Crystals of three elements: minimum optical phonon frequency, mean nearest-neighbour distance and electronic permittivity

We calculated the minimum optical phonon frequency, mean nearest-neighbour distance and electronic permittivity of 6 crystals of three elements. The method was PBEsol, and the program was VASP.

| crystal | min. optical phonon at Γ (cm⁻¹) | mean nearest-neighbour distance (Å) | electronic relative permittivity |
|---|---|---|---|
| Ca2SbI (R-3m) | 52.1 | 3.145 | 7.3 |
| AlGa3P4 (P-4m2) | 83.9 | 2.358 | 10.1 |
| Cu2SiS3 (Cmc2_1) | 66.4 | 2.168 | 9.0 |
| Hf3TiO8 (Amm2) | -149.3 | 1.997 | 5.9 |
| ScTaO4 (I-4m2) | 108.9 | 1.991 | 4.8 |
| HfTi2O6 (C2) | 52.5 | 1.821 | 3.3 |

The mean nearest-neighbour distance of Ca2SbI is the largest in this set, at 3.145 Å. At the other end, HfTi2O6 has a mean nearest-neighbour distance of 1.821 Å. In this table, electronic permittivity and mean nearest-neighbour distance mostly rise together. A few crystals may depart from this. AlGa3P4 and Ca2SbI run against this trend. AlGa3P4 has the higher electronic permittivity (10.1 against 7.3). Yet its mean nearest-neighbour distance is smaller, at 2.358 Å against 3.145 Å.

Negative values in the phonon table stand for imaginary frequencies. An imaginary frequency shows that the structure is not stable in this form.